Crystals that contain magnesium and their calculated density of states near the Fermi level and Fermi velocity

Calculations with LDA in SIESTA supply the density of states near the Fermi level and Fermi velocity of the 10 crystals that contain magnesium shown below. Before these calculations, the structures were relaxed with a different method, PBEsol. The mean atomic mass is not a result of the calculations. It follows directly from the chemical formula.

\begin{tabular}{lrrrr}
\hline
crystal & structure & DOS within 0.2 eV of the Fermi level (states/eV per atom) & mean Fermi velocity (×10⁵ m/s) & mean atomic mass (u) \\
\hline
Li2MgPb & Heusler & 0.243 & 8.79 & 61.35 \\
Li2MgTl & Heusler & 0.306 & 10.22 & 60.64 \\
MgAl2 & CdI2 type & 0.360 & 11.70 & 26.09 \\
MgAl & Fd-3m & 0.411 & 10.23 & 25.64 \\
LiMgSn & half-Heusler & 0.426 & 8.49 & 49.98 \\
MgBi & WC type & 0.504 & 10.47 & 116.64 \\
MgZrGaRu & F-43m & 0.601 & 4.54 & 71.58 \\
MgZrZnRu & F-43m & 0.671 & 4.17 & 70.49 \\
MgZrInRu & F-43m & 0.681 & 3.95 & 82.85 \\
MgPdO2 & R-3m & 1.287 & 1.60 & 40.68 \\
\hline
\end{tabular}

In general, a higher density of states near the Fermi level is accompanied by a lower Fermi velocity, though the relation is not strict. Compare MgBi and Li2MgPb: the density of states near the Fermi level is higher for MgBi (0.504 states/eV per atom against 0.243 states/eV per atom), whereas the Fermi velocity of MgBi is higher (10.47 ×10⁵ m/s against 8.79 ×10⁵ m/s). This does not follow the tendency.